**Summary of lattice parameter a, formation energy and density across crystals of space group P4/mmm that contain antimony**

Entries: 8 crystals of space group P4/mmm that contain antimony. Columns: lattice parameter a, formation energy and density, as calculated with LDA in SIESTA. The atomic mass column is taken from the formula and was not calculated.

```
crystal     a (Å)  formation energy (eV/atom)  mean atomic mass (u)  density (g/cm³)
CaMg2SbN    4.347                       −1.06                 44.89            4.169
K2TaSbO6    3.965                       −2.47                 47.69            6.379
Ca2MgSbN    4.790                       −1.29                 48.05            4.059
InSb2BrO4   3.740                       −1.63                 62.78            6.801
ZrZn4Sb2P2  3.998                       −0.12                 73.13            5.944
SrHfSb6     5.071                       −0.26                124.58            7.963
SrHfBiSb5   5.124                       −0.25                135.49            8.492
SrHfBi2Sb4  5.164                       −0.26                146.39            9.021
```

The lattice parameter a is largest for SrHfBi2Sb4 and smallest for InSb2BrO4, at 5.164 Å and 3.740 Å. Where the lattice parameter a is larger, the mean atomic mass is higher in most cases. CaMg2SbN and InSb2BrO4 run against this: CaMg2SbN has the larger lattice parameter a (4.347 Å against 3.740 Å), yet its mean atomic mass is lower, 44.89 u against 62.78 u. The mean lattice parameter a is 5.120 Å among the 3 crystals that contain strontium and 4.168 Å among the rest.

Volumes from LDA tend to be slightly smaller than measured ones, which makes the densities slightly too high.